This table holds calculated Poisson's ratio, minimum direct gap and minimum optical phonon frequency for 9 crystals of space group Amm2. The calculations were done in Quantum ESPRESSO at the PBEsol level.

```
crystal,Poisson's ratio,minimum direct gap (eV),min. optical phonon at Γ (cm⁻¹)
MgZnCd2Se4,0.35,0.95,34.70
K4Ag2BiAs,0.29,1.16,50.50
ZnSiO3,0.32,2.91,73.11
HfPN3,0.34,0.78,74.17
Mg4H7F,0.24,4.56,127.40
HfSi3C4,0.30,1.58,130.39
ZrSi3C4,0.31,1.53,146.65
TiSi3C4,0.26,1.61,184.86
AlGaB2N4,0.23,3.12,196.56
```

- Of the crystals in the table, MgZnCd2Se4 has the highest Poisson's ratio (0.35) and AlGaB2N4 the lowest (0.23).
- Crystals with a higher Poisson's ratio mostly have a smaller minimum direct gap.
- One exception is ZnSiO3. Its Poisson's ratio is higher than that of K4Ag2BiAs (0.32 against 0.29), and still its minimum direct gap, at 2.91 eV, is larger than that of K4Ag2BiAs, at 1.16 eV.
- Going down a group in the series TiSi3C4 0.26, ZrSi3C4 0.31, HfSi3C4 0.30, the Poisson's ratio does not change in one direction throughout.